**Calculated shear modulus and maximum zone-centre phonon frequency without LO shift for crystals that contain bismuth**

For 17 crystals that contain bismuth, the table gives the shear modulus and maximum zone-centre phonon frequency without LO shift as calculated with PET-MAD-S 1.6. The calculations were run in UPET.

```json
[
  {"crystal": "In5TlBi6 (P-4m2)", "shear modulus (GPa)": 7.94, "max. phonon at Γ, no LO shift (cm⁻¹)": 122.11},
  {"crystal": "Ag2SnBi (P-6m2)", "shear modulus (GPa)": 3.63, "max. phonon at Γ, no LO shift (cm⁻¹)": 128.11},
  {"crystal": "GaInBi2 (P3m1)", "shear modulus (GPa)": 17.81, "max. phonon at Γ, no LO shift (cm⁻¹)": 174.71},
  {"crystal": "SrCaBi (Imm2)", "shear modulus (GPa)": 22.30, "max. phonon at Γ, no LO shift (cm⁻¹)": 174.95},
  {"crystal": "Cd3BiAs (Cmme)", "shear modulus (GPa)": 9.84, "max. phonon at Γ, no LO shift (cm⁻¹)": 184.16},
  {"crystal": "Ca2ZnBi2 (Ibam)", "shear modulus (GPa)": 19.13, "max. phonon at Γ, no LO shift (cm⁻¹)": 194.12},
  {"crystal": "GaIn2BiSb2 (Cm)", "shear modulus (GPa)": 22.30, "max. phonon at Γ, no LO shift (cm⁻¹)": 201.92},
  {"crystal": "Zr2Rh2BiSb (R3m)", "shear modulus (GPa)": 53.28, "max. phonon at Γ, no LO shift (cm⁻¹)": 215.56},
  {"crystal": "CaZn2BiP (Pmmm)", "shear modulus (GPa)": 28.16, "max. phonon at Γ, no LO shift (cm⁻¹)": 291.19},
  {"crystal": "Ga2InBi2P (I-4m2)", "shear modulus (GPa)": 22.31, "max. phonon at Γ, no LO shift (cm⁻¹)": 291.69},
  {"crystal": "Ga2In2Bi3P (Pmm2)", "shear modulus (GPa)": 22.18, "max. phonon at Γ, no LO shift (cm⁻¹)": 295.44},
  {"crystal": "Na3Li3Bi2 (P3m1)", "shear modulus (GPa)": 12.89, "max. phonon at Γ, no LO shift (cm⁻¹)": 304.94},
  {"crystal": "GaIn2BiP2 (P3m1)", "shear modulus (GPa)": 28.05, "max. phonon at Γ, no LO shift (cm⁻¹)": 337.49},
  {"crystal": "Ga4InBi3P2 (R3m)", "shear modulus (GPa)": 28.11, "max. phonon at Γ, no LO shift (cm⁻¹)": 339.61},
  {"crystal": "GaBBi2 (P3m1)", "shear modulus (GPa)": 30.42, "max. phonon at Γ, no LO shift (cm⁻¹)": 476.98},
  {"crystal": "Li3BiO4 (Pmn2_1)", "shear modulus (GPa)": 31.15, "max. phonon at Γ, no LO shift (cm⁻¹)": 643.57},
  {"crystal": "TiCrBi2O8 (I-4)", "shear modulus (GPa)": 42.05, "max. phonon at Γ, no LO shift (cm⁻¹)": 834.49}
]
```

On the whole, the maximum zone-centre phonon frequency without LO shift tends to be higher where the shear modulus is higher. Zr2Rh2BiSb and GaIn2BiP2 go against this. The shear modulus of Zr2Rh2BiSb is higher (53.28 GPa against 28.05 GPa), but its maximum zone-centre phonon frequency without LO shift is lower than that of GaIn2BiP2 (215.56 cm⁻¹ against 337.49 cm⁻¹). SrCaBi and Na3Li3Bi2 go against the tendency as well: SrCaBi has the higher shear modulus (22.30 GPa against 12.89 GPa), yet its maximum zone-centre phonon frequency without LO shift of 174.95 cm⁻¹ is lower than the 304.94 cm⁻¹ of Na3Li3Bi2. Zr2Rh2BiSb has the highest shear modulus in the table, 53.28 GPa, and Ag2SnBi the lowest, 3.63 GPa.

These results don't settle whether the crystals can be made. Some of them exist only on paper.